What follows is a table of 16 films that contain zirconium with their mean nearest-neighbour distance, surface energy and work function, each value calculated with r2SCAN in VASP.

| crystal | crystal structure | film | mean nearest-neighbour distance (Å) | surface energy (J/m²) | work function (eV) |
|---|---|---|---|---|---|
| ZrAu2(110) | I4/mmm | 12.5 Å | 2.892 | 1.2 | 4.37 |
| ZrAl3(100) | I4/mmm | 10.0 Å | 2.821 | 1.8 | 4.34 |
| Zr2Cu(110) | I4/mmm | 9.0 Å | 2.746 | 1.9 | 3.82 |
| Zr2Rh(101) | I4/mcm | 6.3 Å | 2.655 | 1.8 | 3.81 |
| ZrHfSi2(110) | P4/mmm | 8.0 Å | 2.645 | 1.1 | 4.59 |
| Zr2Ni(101) | I4/mcm | 6.0 Å | 2.595 | 1.8 | 3.54 |
| ZrSiS(100) | P4/nmm | 8.9 Å | 2.564 | 1.8 | 4.54 |
| ZrSi(001) | Pnma | 5.3 Å | 2.564 | 2.4 | 3.96 |
| ZrTiSi3Ge(100) | C2 | 8.7 Å | 2.514 | 1.5 | 4.06 |
| Zr2Fe(101) | I4/mcm | 6.3 Å | 2.506 | 1.9 | 3.80 |
| ZrWSi2(010) | Pmc2_1 | 5.0 Å | 2.497 | 1.8 | 3.95 |
| ZrC(001) | rock salt | 7.0 Å | 2.290 | 1.7 | 3.72 |
| Zr2CN(11-20) | R-3m | 9.8 Å | 2.226 | 3.2 | 2.96 |
| ZrHf5N6(100) | C2/m | 20.3 Å | 2.214 | 1.6 | 2.13 |
| Zr2TaC2N(001) | I4/mmm | 20.5 Å | 2.206 | 1.7 | 2.77 |
| ZrAlMoN3(110) | I4mm | 4.3 Å | 2.033 | 1.3 | 2.94 |

Of all the crystals in the table, ZrAu2(110) has the largest mean nearest-neighbour distance, at 2.892 Å, while ZrAlMoN3(110) has the smallest, at 2.033 Å. The mean nearest-neighbour distance follows the work function fairly well, in the sense that crystals whose work function is larger mostly have a larger mean nearest-neighbour distance too. ZrWSi2(010) and Zr2Ni(101) go against the trend. With a work function of 3.95 eV, ZrWSi2(010) lies above Zr2Ni(101) at 3.54 eV, while its mean nearest-neighbour distance is smaller, at 2.497 Å against 2.595 Å.